Computed values for crystals that contain tellurium: elastic constant C11 and elastic constant C44

The table lists the elastic constant C11 and elastic constant C44 of 12 crystals that contain tellurium. The values were calculated with SevenNet-l3i5 in SevenNet. The mean atomic mass is not a calculated result. It follows from the chemical formula.

```
crystal,C11 (GPa),mean atomic mass (u),C44 (GPa)
Ta4AlTe8 (F-43m),91,136.28,24.0
Zn2SnTeSe2 (P-3m1),75,89.17,22.4
NiMo6Te8 (R-3),47,110.35,14.6
Zn6TeS5 (P3m1),94,56.68,16.9
MnCdTe2 (P312),66,105.64,7.3
SnTe2 (Fd-3m),22,124.64,8.2
Mg3Te2Se (P6_3mc),55,67.85,12.2
AgSbTeSe (P3m1),64,109.05,4.5
GaIn2Te2Se (P3m1),68,105.59,23.4
NbTeF2 (P4/mmm),215,64.63,15.9
BeHg2Te2Se (I-4m2),68,124.06,20.4
Mg5TeS4 (I4/m),115,37.74,38.3
```

Of the crystals in the table, Mg5TeS4 has the highest elastic constant C44, at 38.3 GPa. AgSbTeSe has the lowest, at 4.5 GPa. Crystals with a higher elastic constant C11 mostly have a higher elastic constant C44 as well. Compare NbTeF2 and GaIn2Te2Se. The elastic constant C11 is 215 GPa for NbTeF2 and 68 GPa for GaIn2Te2Se. The elastic constant C44 is 15.9 GPa for NbTeF2 and 23.4 GPa for GaIn2Te2Se. So NbTeF2 has the higher elastic constant C11 but the lower elastic constant C44.

Not every crystal listed here is known to be possible to make. Calculations of this kind cannot decide this, and some of the crystals exist only on paper.